In this experiment 10 crystals of space group P-6m2 were calculated with PBE in the unnamed plane-wave code, and their volume per atom and density are set out below. Only the mean atomic mass is not a computed value. It is given by the formula of each crystal.

| crystal | mean atomic mass (u) | volume per atom (Å³) | density (g/cm³) |
|---|---|---|---|
| Ti4NO3 | 32 | 9.8 | 5.37 |
| Zr2H3 | 37 | 11.5 | 5.37 |
| Fe4Si | 50 | 12.7 | 6.56 |
| TiWN | 82 | 13.9 | 9.81 |
| Cr2AsSe | 64 | 14.6 | 7.33 |
| BaH4 | 28 | 15.0 | 3.13 |
| GaO | 43 | 15.3 | 4.66 |
| Ba2TaC2 | 96 | 23.3 | 6.84 |
| TiMoSe4 | 77 | 23.4 | 5.44 |
| CdPb3Te2 | 165 | 38.2 | 7.16 |

The highest density belongs to TiWN (9.81 g/cm³) and the lowest to BaH4 (3.13 g/cm³). Sorting the table by density shows the mean atomic mass increasing for the most part.

A departure from this is found for TiWN and CdPb3Te2. Although the density of TiWN is higher (9.81 g/cm³ versus 7.16 g/cm³), its mean atomic mass is lower (82 u versus 165 u). Although its atoms are heavier, CdPb3Te2 is the less dense of the two because they take up more room, with a volume per atom of 38.2 Å³ against 13.9 Å³ for TiWN.